## A computational survey of shear modulus, Debye temperature and band gap in crystals that contain germanium

Calculated values of the shear modulus, Debye temperature and band gap are presented for 6 crystals that contain germanium. The calculations were carried out with the unnamed code at the HSE06 level.

| crystal | structure | shear modulus (GPa) | elastic Debye temperature (K) | band gap (eV) |
|---|---|---|---|---|
| CaGeO3 | cubic perovskite | 134.80 | 774.2 | 2.81 |
| Si2GeSn3N8 | Cm | 129.22 | 666.0 | 2.47 |
| SrGeO3 | cubic perovskite | 136.10 | 688.3 | 2.08 |
| SiGe2Sn3N8 | Cm | 135.78 | 659.9 | 2.06 |
| Ge3Sn3N8 | Imm2 | 129.98 | 627.2 | 1.85 |
| CoGe2 | fluorite | 28.62 | 264.8 | 0.00 |

In broad terms, the Debye temperature tends to be higher where the band gap is larger. One exception is Si2GeSn3N8 relative to SrGeO3. The band gap is 2.47 eV for Si2GeSn3N8 and 2.08 eV for SrGeO3, but the Debye temperature of Si2GeSn3N8, 666.0 K, is lower than the 688.3 K of SrGeO3. The band gap is largest for CaGeO3, at 2.81 eV, and smallest for CoGe2, at 0.00 eV.